## A table of density and elastic constant C13 for crystals of three elements

For 14 crystals of three elements, the density and elastic constant C13 were computed with PET-MAD-S 1.6 in UPET, and the results appear in the table.

\begin{tabular}{lrr}
\hline
crystal & density (g/cm³) & C13 (GPa) \\
\hline
Si5CN8 (I-4) & 3.5 & 199.8 \\
V4SiC3 (P6\_3/mmc) & 5.5 & 127.2 \\
Be2CdN2 (P-3m1) & 5.9 & 123.1 \\
ZrTi4N5 (I4/mmm) & 5.8 & 99.3 \\
NbRuN2 (P-3m1) & 8.6 & 89.6 \\
SiSnC3 (R3m) & 5.1 & 77.8 \\
Ti3Nb2Al11 (P4mm) & 4.1 & 70.1 \\
LuAgS2 (R-3m) & 7.0 & 65.6 \\
Ga2AsP (P-4m2) & 4.7 & 49.4 \\
Si6GePb3 (R3m) & 5.5 & 35.6 \\
Sr3SeS2 (P-3m1) & 3.9 & 33.0 \\
Ba2AuN (R3m) & 7.2 & 29.4 \\
TaSbC2 (P3m1) & 8.0 & 7.7 \\
Cs3Rb2Cl5 (P4/mmm) & 3.7 & 6.6 \\
\hline
\end{tabular}

The density ranged from 3.5 g/cm³ for Si5CN8 to 8.6 g/cm³ for NbRuN2. Knowing the elastic constant C13 of a crystal here said little about its density.